### Table of electron affinity, minimum direct gap and ionisation energy for single layers that contain tellurium

For 6 single layers that contain tellurium, the electron affinity, minimum direct gap and ionisation energy were calculated with PBEsol, using ABINIT 10.8.3, and are given in the following table.

```
crystal,electron affinity (eV),minimum direct gap (eV),ionisation energy (eV)
MoTe2,3.72,1.175,4.890
PtTe2,4.05,1.077,4.775
GaTe,3.83,1.973,5.341
In2Te3,4.19,0.751,4.835
ZrTe2,5.23,0.522,5.518
WTe2,3.53,1.180,4.705
```

Of all crystals listed, GaTe has the largest minimum direct gap (1.973 eV) and ZrTe2 the smallest (0.522 eV). Crystals with a larger electron affinity tend to have a smaller minimum direct gap. An exception is GaTe compared with MoTe2. Although GaTe has the larger electron affinity, 3.83 eV against 3.72 eV, its minimum direct gap of 1.973 eV is larger than the 1.175 eV of MoTe2.